Here are 11 crystals of space group Amm2 that contain sulfur together with their bulk modulus, Poisson's ratio, transverse speed of sound and mean nearest-neighbour distance. These values are calculated, not measured: the method is SevenNet-l3i5, and the program is SevenNet.

```
crystal,bulk modulus (GPa),Poisson's ratio,transverse speed of sound (km/s),mean nearest-neighbour distance (Å)
Ti2SO3,140.6,0.307,4.0,2.008
Ca2Ir2S5O,68.3,0.385,1.7,2.333
CsHf2AlS5O,60.6,0.285,2.5,2.319
ZnCd2HgS4,55.0,0.364,1.8,2.471
Mn2SeSO8,53.3,0.278,2.8,1.670
Zn4Te2SeS,53.2,0.329,2.0,2.495
ZnCdHg2S4,52.7,0.363,1.6,2.473
Zn3CdTe2SeS,50.3,0.337,1.9,2.526
Zn2Cd2Te2SeS,46.4,0.339,1.8,2.556
Ba2Fe4Se3S3,44.8,0.365,1.6,2.385
Cd4Te2SeS,39.5,0.354,1.6,2.689
```

Comparing the columns, crystals with a higher bulk modulus mostly have a smaller mean nearest-neighbour distance. An exception appears with Ca2Ir2S5O and Mn2SeSO8. Although Ca2Ir2S5O has the higher bulk modulus (68.3 GPa against 53.3 GPa), its mean nearest-neighbour distance of 2.333 Å is larger than the 1.670 Å of Mn2SeSO8. Reading down the bulk modulus column, Ti2SO3 has the highest value at 140.6 GPa, and Cd4Te2SeS has the lowest at 39.5 GPa.